The transverse speed of sound and elastic constant C44 of crystals that contain tantalum

The table covers 11 crystals that contain tantalum. Its columns give the transverse speed of sound and elastic constant C44. Every value comes from a calculation with PET-MAD-S 1.6 in UPET 0.3.1.

```
crystal     structure  transverse speed of sound (km/s)  C44 (GPa)
TaNb2Si3C6       P3m1                              4.40      87.95
TaAlC2           R-3m                              4.30     137.45
TaNbVN3           P-6                              4.09     160.28
Ta2Al5Cu       P4/mmm                              3.81     113.03
TaSiC2          P-4m2                              3.29      81.47
ZrTa2SiC4        P3m1                              3.26      82.50
TaAs2          I4/mmm                              2.91      80.94
TaPtMo2      P4_2/mmc                              2.29      53.14
TaVRu2         P4/mmm                              2.25      47.14
Ta3W5           Im-3m                              2.12      85.05
TaNb3           Fm-3m                              1.27      15.66
```

For TaNbVN3, the elastic constant C44 is 160.28 GPa. No other crystal here reaches that. At the other end stands TaNb3, with 15.66 GPa. Where the elastic constant C44 is higher, the transverse speed of sound is mostly higher too. Check Ta3W5 and TaAs2 for yourself. Ta3W5 has the higher elastic constant C44 (85.05 GPa, against 80.94 GPa for TaAs2), yet its transverse speed of sound (2.12 km/s) is lower than that of TaAs2 (2.91 km/s). TaNbVN3 and TaNb2Si3C6 form another exception. TaNbVN3 has the higher elastic constant C44, 160.28 GPa against 87.95 GPa. Its transverse speed of sound is nonetheless lower, 4.09 km/s against 4.40 km/s.